Crystals that contain hydrogen: volumes per atom

Calculated volumes per atom are given for 8 crystals that contain hydrogen, using PBE as implemented in the unnamed plane-wave code. Mean atomic mass is derived from composition, not from the calculations.

```
crystal   structure  volume per atom (Å³)  mean atomic mass (u)
MoH3          Fm-3m                  5.75                    25
AlH4         P4/mmm                  7.59                     6
HgH3     Cu3Au type                  9.00                    51
Al2H3          R-3m                  9.04                    11
Ti2H           Pmmm                 13.41                    32
TlH2       P4_2/nmc                 14.86                    69
BaHf3H2      P4/mmm                 19.79                   112
Pb8H          P-3m1                 28.98                   184
```

Volumes per atom range from 5.75 Å³ for MoH3 to 28.98 Å³ for Pb8H. Crystals with a larger volume per atom tend to have a higher mean atomic mass as well. For AlH4 and MoH3, the trend is reversed: 7.59 Å³ against 5.75 Å³ in volume per atom, but 6 u against 25 u in mean atomic mass, so the mean atomic mass of AlH4 is lower.